This table gives calculated values of the band gaps for 15 crystals of space group I-4. The calculations used PBE and were carried out in Quantum ESPRESSO. Unlike the other quantities, the mean atomic mass is determined by the formula alone and was not calculated.

```
crystal     band gap (eV)  mean atomic mass (u)
ZnCdSn2Sb4          0.000                112.78
Al4GaSb5            0.925                 78.65
Nb3Si               0.000                 76.70
ZrWS4               0.000                 67.22
ZnCu2PbS4           0.000                 65.99
LiZrHfBiO6          2.261                 58.16
BaSrCuWO6           0.000                 56.83
CaTiRuPbO6          0.000                 49.22
LiYZrHfO6           3.983                 46.16
Zr2SiPbO8           2.001                 45.48
ZrHfTiNbO8          0.000                 44.87
Zr2HfSiO8           4.131                 43.08
Al4GaP5             1.643                 33.25
SiO2                5.677                 20.03
NaLiB2O4            6.818                 14.44
```

- As a rule, though with some deviations, the crystals whose band gap is larger are those whose mean atomic mass is lower.
- A counterexample is provided by LiZrHfBiO6 and ZrHfTiNbO8. With a band gap of 2.261 eV, LiZrHfBiO6 exceeds the 0.000 eV of ZrHfTiNbO8 in this respect, yet its mean atomic mass is higher: 58.16 u, as opposed to 44.87 u for ZrHfTiNbO8.
- In the comparison of Al4GaSb5 with BaSrCuWO6, the expected relation is again not observed: Al4GaSb5 shows the larger band gap (0.925 eV versus 0.000 eV), and yet its mean atomic mass of 78.65 u is higher than the value of 56.83 u for BaSrCuWO6.
- Among the crystals in the table, 3 contain lithium. Their mean band gap is 4.354 eV, compared with 1.198 eV for the remainder.